For 11 films with (001) faces, we calculate the density of states near the Fermi level and mean nearest-neighbour distance with LDA, running the calculations in SIESTA, and collect the results in the table below.

```
crystal           crystal structure                     film  DOS within 0.2 eV of the Fermi level (states/eV per atom)  mean nearest-neighbour distance (Å)
Pt2Mo(001)                     Immm                    4.1 Å                                                      1.926                                 2.71
VNi2(001)                      Immm                   11.3 Å                                                      1.148                                 2.44
Co3Se4(001)                       –  11 Å, Se at the surface                                                      0.960                                 2.28
ZrTiZn(001)                       –  11 Å, Zr at the surface                                                      0.872                                 2.73
IrO2(001)                    rutile                    7.9 Å                                                      0.861                                 1.90
Ti2N(001)                  I4_1/amd                    8.8 Å                                                      0.543                                 2.03
Ti2NbN3(001)                 I4/mmm                   12.8 Å                                                      0.524                                 2.07
NiCu4Ag2(001)                     –   8 Å, Ag at the surface                                                      0.394                                 2.46
LiZn(001)                     Fd-3m                    8.9 Å                                                      0.378                                 2.52
InCu2Ag(001)                      –   9 Å, In at the surface                                                      0.341                                 2.55
Mg2Al3Cu2Ge(001)                  –  14 Å, Ge at the surface                                                      0.302                                 2.50
```

Between Mg2Al3Cu2Ge(001), at 0.302 states/eV per atom, and Pt2Mo(001), at 1.926 states/eV per atom, lie the densities of states near the Fermi level of all the other crystals. The mean nearest-neighbour distances scatter without a clear trend when we order the crystals by density of states near the Fermi level. Similar densities of states near the Fermi level do not guarantee similar mean nearest-neighbour distances. ZrTiZn(001) has 0.872 states/eV per atom and 2.73 Å, while IrO2(001) has 0.861 states/eV per atom and 1.90 Å.